The table lists the Fermi velocity and density of states near the Fermi level of 8 crystals of space group P4/nmm, calculated with WC in FLEUR MaX-R8.1. The crystal structures were relaxed beforehand with r2SCAN. Unlike the other columns, the mean atomic mass is fixed by the formula and was not calculated.

<table>
<tr><th>crystal</th><th>mean atomic mass (u)</th><th>mean Fermi velocity (×10⁵ m/s)</th><th>DOS within 0.2 eV of the Fermi level (states/eV per atom)</th></tr>
<tr><td>ZrCu</td><td>77.4</td><td>4.83</td><td>0.6</td></tr>
<tr><td>TiAu</td><td>122.4</td><td>4.17</td><td>0.5</td></tr>
<tr><td>CuW</td><td>123.7</td><td>4.09</td><td>0.6</td></tr>
<tr><td>CuMo</td><td>79.7</td><td>4.09</td><td>0.6</td></tr>
<tr><td>TiCu</td><td>55.7</td><td>3.81</td><td>0.6</td></tr>
<tr><td>TiPt</td><td>121.5</td><td>3.24</td><td>1.1</td></tr>
<tr><td>TiHg</td><td>124.2</td><td>2.88</td><td>1.0</td></tr>
<tr><td>TiPd</td><td>77.1</td><td>2.56</td><td>1.1</td></tr>
</table>

The Fermi velocity ranges from 2.56 ×10⁵ m/s for TiPd to 4.83 ×10⁵ m/s for ZrCu. Where the density of states near the Fermi level is higher, the Fermi velocity is usually lower, although the relation is not strict. The tendency does not hold for ZrCu and TiAu. Although ZrCu has a higher density of states near the Fermi level (0.6 states/eV per atom, against 0.5 states/eV per atom for TiAu), its Fermi velocity of 4.83 ×10⁵ m/s is higher than the 4.17 ×10⁵ m/s of TiAu. Averaged over the 5 crystals that contain titanium, the Fermi velocity is 3.33 ×10⁵ m/s, compared with 4.34 ×10⁵ m/s for the others.